Notes on density of states near the Fermi level and lattice parameter a of crystals of space group P3m1 that contain nitrogen

For 13 crystals of space group P3m1 that contain nitrogen I calculated the density of states near the Fermi level and lattice parameter a with AM05, using SIESTA. The results are in the table.

| crystal | DOS within 0.2 eV of the Fermi level (states/eV per atom) | a (Å) |
|---|---|---|
| Cu2NCl | 0.89 | 3.25 |
| Ni2NCl | 0.80 | 3.15 |
| Mn2NCl | 0.80 | 3.14 |
| TaWN | 0.56 | 3.04 |
| TiTa3N2 | 0.41 | 3.05 |
| Ta3NbN2 | 0.39 | 3.09 |
| TiMoCN | 0.36 | 2.90 |
| Ga2SbN | 0.34 | 3.63 |
| AlAsN2 | 0.31 | 3.13 |
| NbMoCN | 0.29 | 2.91 |
| NbWCN | 0.25 | 2.90 |
| HfTiNb2C2N2 | 0.23 | 3.06 |
| Ga3InAsN3 | 0.12 | 3.47 |

In this set, knowing the lattice parameter a of a crystal tells me little about its density of states near the Fermi level. Similar lattice parameter a does not mean similar density of states near the Fermi level here: TaWN (3.04 Å, 0.56 states/eV per atom) and HfTiNb2C2N2 (3.06 Å, 0.23 states/eV per atom). Among the entries, 4 crystals contain carbon. Their mean lattice parameter a is 2.94 Å, while the others average 3.22 Å.